Minimum direct gaps of crystals that contain cadmium

For 6 crystals that contain cadmium, the minimum direct gaps were calculated with CAM-B3LYP. The calculations were done in VASP 6.6.1. The table shows the results. A relaxation with r2SCAN was done first. The calculations here use the resulting structures. The mean atomic mass depends only on the chemical formula. It is therefore not a calculated property.

```
crystal      structure  mean atomic mass (u)  minimum direct gap (eV)
Cd3HgTe2Se2       P3m1                   119                    2.849
ZnCd3Te2Se2       P3m1                   102                    3.534
MgCd3Te2Se2       P3m1                    97                    3.769
Al4CdAs4Te         R3m                    65                    5.044
Al4CdAs4Se         R3m                    60                    5.841
Al4CdAs4S          R3m                    55                    5.854
```

The minimum direct gap ranges from 2.849 eV for Cd3HgTe2Se2 to 5.854 eV for Al4CdAs4S. The minimum direct gap and the mean atomic mass put the crystals in opposite orders. Every crystal fits this. Of the crystals in the table, 3 contain aluminium. Their mean minimum direct gap is 5.580 eV. The mean minimum direct gap of all others is 3.384 eV.

These results do not prove that the crystals can be made. Some of the crystals exist only on paper.